# Films that contain tantalum: density of states near the Fermi level, work function, surface energy and mean nearest-neighbour distance

The following 18 films that contain tantalum were calculated with r2SCAN in the unnamed plane-wave code, and the table gives their density of states near the Fermi level, work function, surface energy and mean nearest-neighbour distance.

```
crystal         crystal structure    film  DOS within 0.2 eV of the Fermi level (states/eV per atom)  work function (eV)  surface energy (J/m²)  mean nearest-neighbour distance (Å)
Ta2N(10-11)                 P-31m   6.7 Å                                                      0.614                3.62                   3.05                               2.0793
Ta2VC3(010)                  Immm   8.7 Å                                                      0.343                3.67                   1.51                               2.0827
Ta2C(10-10)             CdI2 type   8.0 Å                                                      0.715                3.72                   3.88                               2.1433
Ta6C2N(11-20)                P312   5.4 Å                                                      0.721                3.77                   3.63                               2.0821
TiTaCN(11-20)                 R3m   6.1 Å                                                      0.408                3.78                   3.20                               2.0476
Ta8Au(001)                 I4/mmm   3.4 Å                                                      1.221                3.88                   2.83                               2.6130
TiTaC2(11-20)                R-3m   9.3 Å                                                      0.362                3.93                   3.80                               2.1205
TaNb4Ru5(100)                C2/m  19.9 Å                                                      0.623                3.96                   2.47                               2.6100
Ta6Al7(10-11)                R-3m   4.4 Å                                                      0.675                4.15                   2.22                               2.5937
Ti2TaBi(110)               P4/mmm  12.3 Å                                                      0.808                4.18                   1.29                               2.8004
Ta2Ni3(100)                P4/nmm   6.3 Å                                                      0.974                4.21                   3.14                               2.4673
TaMo3N4(10-10)              P-3m1   4.9 Å                                                      0.409                4.30                   1.36                               2.0762
TaPd8(100)                 I4/mmm   4.1 Å                                                      1.157                4.62                   1.95                               2.6526
TaNbRu2(110)               P4/mmm   6.4 Å                                                      0.729                4.64                   2.56                               2.6514
TaNb(010)                    Cmmm  13.9 Å                                                      1.283                4.70                   2.40                               2.8028
TaWMo2(010)                  Cmm2   6.8 Å                                                      0.886                4.77                   3.15                               2.7105
ZrTa2N3(10-10)              P-62m   4.6 Å                                                      0.350                4.83                   3.20                               1.9905
TaW(010)                     P2/m  20.4 Å                                                      0.772                4.83                   3.02                               2.7314
```

The mean nearest-neighbour distance and the density of states near the Fermi level broadly rise together: a larger mean nearest-neighbour distance usually comes with a higher density of states near the Fermi level. A counterexample is Ti2TaBi(110) against Ta8Au(001): its mean nearest-neighbour distance is larger (2.8004 Å against 2.6130 Å), but its density of states near the Fermi level of 0.808 states/eV per atom is lower than the 1.221 states/eV per atom of Ta8Au(001). Another case: with mean nearest-neighbour distance values of 2.6514 Å for TaNbRu2(110) and 2.4673 Å for Ta2Ni3(100), TaNbRu2(110) has the larger mean nearest-neighbour distance, while its density of states near the Fermi level of 0.729 states/eV per atom is lower than the value of 0.974 states/eV per atom found for Ta2Ni3(100).